Listed below are 8 films with (110) faces together with their electron affinity, ionisation energy and band gap. Each value is the result of an r2SCAN calculation performed in VASP 6.6.1.

```
crystal,crystal structure,film,electron affinity (eV),ionisation energy (eV),band gap (eV)
SnC(110),zinc blende,"10.8 Å, H-capped",2.74,4.6,1.872
PbSe(110),rock salt,8.6 Å,3.43,4.8,1.394
LuVO4(110),I4_1/amd,5.0 Å,4.51,7.9,3.437
LiCl(110),rock salt,10.7 Å,1.09,7.0,5.958
AlAs(110),zinc blende,18.1 Å,4.30,5.6,1.312
Mg2Si(110),antifluorite,11.2 Å,3.48,4.1,0.605
HfO2(110),I4_1/amd,4.2 Å,2.16,5.6,3.414
TiO2(110),I4_1/amd,5.3 Å,4.30,7.5,3.250
```

In general, the ionisation energy is higher where the band gap is larger, with some exceptions. The tendency does not hold for SnC(110) and AlAs(110): with 1.872 eV the band gap of SnC(110) is larger than the 1.312 eV of AlAs(110), while the ionisation energy of SnC(110), 4.6 eV, is lower than that of AlAs(110), 5.6 eV.

At the two ends of the range in band gap are Mg2Si(110), with 0.605 eV, and LiCl(110), with 5.958 eV. LuVO4(110) and HfO2(110) differ little in band gap, with 3.437 eV and 3.414 eV respectively, but considerably in ionisation energy, with 7.9 eV and 5.6 eV.